### Values of mean nearest-neighbour distance, elastic constant C12 and Debye temperature across crystals of space group P3m1 that contain nitrogen

This table holds the mean nearest-neighbour distance, elastic constant C12 and Debye temperature for 10 crystals of space group P3m1 that contain nitrogen. None of it is measured: the numbers were computed with PET-OMAD-S+D3(BJ), using UPET.

| crystal | mean nearest-neighbour distance (Å) | C12 (GPa) | elastic Debye temperature (K) |
|---|---|---|---|
| YScGaN3 | 2.2192 | 142 | 567.59 |
| YScAlN3 | 2.1897 | 127 | 749.18 |
| Al3In5P4N4 | 2.1849 | 74 | 343.02 |
| Y2Al3GaN6 | 2.1315 | 148 | 719.55 |
| Sc5In3N8 | 2.1312 | 161 | 495.43 |
| Ga5In3N8 | 1.9767 | 114 | 471.56 |
| ScGa5N6 | 1.9484 | 125 | 540.46 |
| AlGaInN3 | 1.9402 | 122 | 538.55 |
| Mg4SiSn3N8 | 1.9318 | 111 | 471.25 |
| ZnSiN2 | 1.7725 | 129 | 670.43 |

The highest elastic constant C12 belongs to Sc5In3N8, with 161 GPa, and the lowest elastic constant C12 to Al3In5P4N4, with 74 GPa. Where the elastic constant C12 is higher, the Debye temperature is usually higher too. For Sc5In3N8 and YScAlN3 the rule breaks down. The elastic constant C12 is 161 GPa for Sc5In3N8 and 127 GPa for YScAlN3, while the Debye temperature is 495.43 K for Sc5In3N8 and 749.18 K for YScAlN3, so the Debye temperature of Sc5In3N8 is lower. The mean elastic constant C12 is 139 GPa among the 4 crystals that contain scandium and 116 GPa among the rest. YScAlN3 and ScGa5N6 have nearly the same elastic constant C12, 127 GPa and 125 GPa, but clearly different values of the Debye temperature, 749.18 K and 540.46 K.